Electron affinity and minimum direct gap of films with (11-20) faces that contain nitrogen: calculated values

For 18 films with (11-20) faces that contain nitrogen, the electron affinity and minimum direct gap were calculated with r2SCAN, using GPAW 26.7.0. The results are collected in the following table.

```
crystal          crystal structure    film  electron affinity (eV)  minimum direct gap (eV)
NaCNO(11-20)                   R3m   5.2 Å                     1.2                    5.051
CaCN2(11-20)                  R-3m   7.4 Å                     1.3                    3.670
Ca2BrN(11-20)                 R-3m   7.3 Å                     1.6                    1.558
NaTaN2(11-20)                 R-3m   9.3 Å                     2.1                    1.858
AlBN2(11-20)                  P3m1   7.1 Å                     2.1                    3.004
SrZn2N2(11-20)               P-3m1   3.6 Å                     2.5                    0.657
Al4PN3(11-20)                 P3m1   8.2 Å                     3.2                    1.445
ZnSiN2(11-20)                 P3m1   9.1 Å                     3.7                    1.443
AlBSbN(11-20)                 P3m1   6.8 Å                     3.9                    0.638
MgGeN2(11-20)                  R3m   9.6 Å                     4.0                    1.085
Al2PN(11-20)                   R3m   8.7 Å                     4.0                    1.394
InAlN2(11-20)                  R3m   9.9 Å                     4.1                    1.317
Al2InPN2(11-20)               P3m1   6.9 Å                     4.3                    0.817
AlIn2P2N(11-20)               P3m1   7.7 Å                     4.4                    1.195
In3AsPN(11-20)                P3m1   7.9 Å                     4.5                    0.863
B2PN(11-20)                    R3m  10.1 Å                     4.7                    1.017
InN(11-20)                wurtzite   7.1 Å                     4.8                    0.794
ZnGeN2(11-20)                  R3m   4.8 Å                     5.0                    0.989
```

Crystals with a larger electron affinity tended to have a smaller minimum direct gap. One exception was AlIn2P2N(11-20): its electron affinity was larger than that of SrZn2N2(11-20) (4.4 eV against 2.5 eV), yet its minimum direct gap, 1.195 eV, was larger than the 0.657 eV of SrZn2N2(11-20). Among the crystals of the table, NaCNO(11-20) had the largest minimum direct gap, at 5.051 eV, and AlBSbN(11-20) the smallest, at 0.638 eV.